### Calculated volume per atom and density of crystals of two elements

This table gives calculated values, not measured ones: the volume per atom and density of 8 crystals of two elements, obtained with r2SCAN in VASP. The formula alone fixes the mean atomic mass, so this column is not a calculated result.

| crystal | structure | volume per atom (Å³) | mean atomic mass (u) | density (g/cm³) |
|---|---|---|---|---|
| YB6 | Pm-3m | 9.77 | 21.97 | 3.73 |
| ZrH2 | fluorite | 9.21 | 31.08 | 5.60 |
| CuF | wurtzite | 11.31 | 41.27 | 6.06 |
| La3Te4 | I-43d | 32.71 | 132.45 | 6.72 |
| AlNi2 | P-3m1 | 11.22 | 48.12 | 7.12 |
| NiTe2 | fluorite | 23.37 | 104.63 | 7.43 |
| PtAs2 | Pa-3 | 18.08 | 114.97 | 10.56 |
| PdMo | WC type | 15.07 | 101.19 | 11.15 |

A higher mean atomic mass tends to go with a higher density in this table. Counter to this tendency, the density of La3Te4 (6.72 g/cm³) is lower than that of PdMo (11.15 g/cm³), even though the mean atomic mass of La3Te4 is higher (132.45 u vs 101.19 u). La3Te4 is less dense than PdMo even though its atoms are heavier on average. They occupy more space (32.71 Å³ per atom against 15.07 Å³), and that explains the result. YB6 marks the lower end of the density values with 3.73 g/cm³, and PdMo the upper end with 11.15 g/cm³.